Crystals of space group R-3 that contain oxygen: calculated band gap, density and effective electron mass

Listed below are 9 crystals of space group R-3 that contain oxygen with their band gap, density and effective electron mass, all calculated with PBE using VASP 6.6.1.

| crystal | band gap (eV) | density (g/cm³) | electron mass (mₑ) |
|---|---|---|---|
| KSbN2O8 | 2.18 | 3.546 | 0.84 |
| MgSnB2O6 | 3.59 | 4.355 | 0.68 |
| ZnCdC2O6 | 3.06 | 4.547 | 0.66 |
| La3LuO6 | 3.91 | 6.611 | 0.59 |
| CaSnBi2O6 | 2.74 | 7.151 | 0.57 |
| Ba2TaSbO6 | 1.86 | 7.088 | 0.48 |
| KBiO3 | 1.19 | 5.474 | 0.48 |
| TaCd2BiO6 | 2.00 | 8.308 | 0.44 |
| AlInO3 | 2.40 | 5.792 | 0.26 |

As a tendency, the effective electron mass and the density move in opposite directions. The tendency does not hold for CaSnBi2O6 and AlInO3. Although CaSnBi2O6 has a larger effective electron mass, 0.57 mₑ against 0.26 mₑ, its density of 7.151 g/cm³ is higher than the 5.792 g/cm³ of AlInO3. The values of effective electron mass span from 0.84 mₑ for KSbN2O8 down to 0.26 mₑ for AlInO3.

Calculations with PBE usually underestimate band gaps relative to measured values. These results do not establish that every crystal listed can be synthesised. Some of the crystals are known only from calculations.